**Defect formation energy and gap between filled and empty levels for a set of point defects in crystals that contain tungsten**

This table gives defect formation energy and gap between filled and empty levels for 10 point defects in crystals that contain tungsten. None of these values are measured. They come from r2SCAN calculations carried out in the unnamed plane-wave code.

```
crystal	crystal structure	defect	defect formation energy (eV)	gap between filled and empty levels (eV)
WO3	P4/nmm	W vacancy, cell of 31 atoms	18.7	0.00
Ba2CaWO6	I4/m	Ca vacancy, cell of 39 atoms	10.1	0.00
NiWO4	P2/c	Ni vacancy, cell of 23 atoms	4.8	0.00
TaNbWSe4S2	–	S vacancy (next to 2 Ta and 1 W), sheet, cell of 26 atoms	3.4	0.19
W4SeS7	–	S vacancy (site 3 of 3), sheet, cell of 35 atoms	3.2	1.37
Cu2WP2Cl2	–	Cl vacancy, sheet, cell of 27 atoms	3.0	0.25
WSi2	P6_222	F interstitial, cell of 28 atoms	2.8	0.00
W4S3O5	–	S vacancy (site 1 of 2), sheet, cell of 35 atoms	2.6	0.95
WMoS4	–	W-on-Mo antisite, sheet, cell of 36 atoms	0.2	1.75
WSeS	–	S-on-Se antisite, sheet, cell of 36 atoms	-0.5	1.78
```

Crystals with a larger gap between filled and empty levels mostly have a lower defect formation energy, though this is a tendency and not a strict rule. Compare the S vacancy in TaNbWSe4S2 with the F interstitial in WSi2. Although the S vacancy in TaNbWSe4S2 has the larger gap between filled and empty levels (0.19 eV versus 0.00 eV), its defect formation energy of 3.4 eV is higher than the 2.8 eV of the F interstitial in WSi2. Averaged over the 5 crystals that contain sulfur, the gap between filled and empty levels is 1.21 eV. For the remaining crystals the mean is 0.05 eV.